The table lists the calculated band gaps of 7 crystals that contain mercury, obtained at the GLLB-SC level with GPAW 26.7.0. The calculations started from structures that had already been relaxed with PBEsol. The average atomic mass came from the formula alone, not from the calculations.

```
crystal     structure  mean atomic mass (u)  band gap (eV)
BaHgF4           R-3m                    69           5.01
HgF2         fluorite                    80           3.12
HgPbO2           R-3m                   110           2.32
Zn2BeHgTe4       Pmm2                   106           1.64
ZnHgS2            R3m                    83           1.30
BaHgTe2          R-3m                   148           0.83
Hg2TeSe            P2                   152           0.74
```

No crystal in the table exceeded the band gap of BaHgF4, which came to 5.01 eV, and none fell below the 0.74 eV of Hg2TeSe. Crystals with a larger band gap mostly had a lower mean atomic mass. One exception was HgPbO2 compared with ZnHgS2. Its band gap was larger, at 2.32 eV versus 1.30 eV, but its mean atomic mass, at 110 u, was higher than the 83 u of ZnHgS2. Averaged over the 3 crystals that contain tellurium, the band gap came to 1.07 eV. For the others it was 2.94 eV.